The table lists the degree of spin polarisation near the Fermi level and formation energy of 8 crystals that contain vanadium, calculated with rev-vdW-DF2 in VASP.

```
crystal    structure  degree of spin polarisation (%)  formation energy (eV/atom)
VCuP2Se6          C2                            94.61                     -0.2244
VPtTe2Se2       P3m1                            69.15                     -0.3845
ZrVSnSe6        P3m1                            62.84                     -0.7476
Zr2VSe6        P-3m1                            59.50                     -1.1016
VMoCl4          P2/m                            54.40                     -0.9115
Ti2VSe4S2       P3m1                            19.87                     -1.0991
VSnTe3Se        P3m1                             7.68                     -0.1488
VGe2Bi           R3m                             4.27                      0.2736
```

Sorted by formation energy, the crystals show no systematic order in degree of spin polarisation near the Fermi level. Compare Zr2VSe6 and Ti2VSe4S2. Their formation energies, -1.1016 eV/atom and -1.0991 eV/atom, are close, while their degrees of spin polarisation near the Fermi level, 59.50 % and 19.87 %, differ markedly. The degree of spin polarisation near the Fermi level ranges from 4.27 % for VGe2Bi to 94.61 % for VCuP2Se6.